## Lattice parameter a and density of crystals of space group I-42d that contain tellurium

The table covers 7 crystals of space group I-42d that contain tellurium. Its columns give the lattice parameter a and density, computed with MACE-MPA-0+D3(BJ) in MACE. One column is different: the mean atomic mass is taken from the formula, not from the calculations.

| crystal | a (Å) | mean atomic mass (u) | density (g/cm³) |
|---|---|---|---|
| LiAlTe2 | 6.2938 | 72 | 4.157 |
| LiGaTe2 | 6.2461 | 83 | 4.794 |
| LiInTe2 | 6.3407 | 94 | 4.951 |
| AlCuTe2 | 6.0211 | 86 | 5.297 |
| AlAgTe2 | 6.3643 | 98 | 5.360 |
| AgInTe2 | 6.5011 | 119 | 5.927 |
| GaAgTe2 | 6.3567 | 108 | 5.944 |

On the whole, a crystal with a higher mean atomic mass also has a larger lattice parameter a. This is a tendency, not a law. Compare AlCuTe2 and LiAlTe2. AlCuTe2 has the higher mean atomic mass, 86 u against 72 u. But its lattice parameter a, 6.0211 Å, is smaller than the 6.2938 Å of LiAlTe2. Take the averages. The 3 crystals that contain silver come to 6.4074 Å in lattice parameter a, and the rest to 6.2254 Å.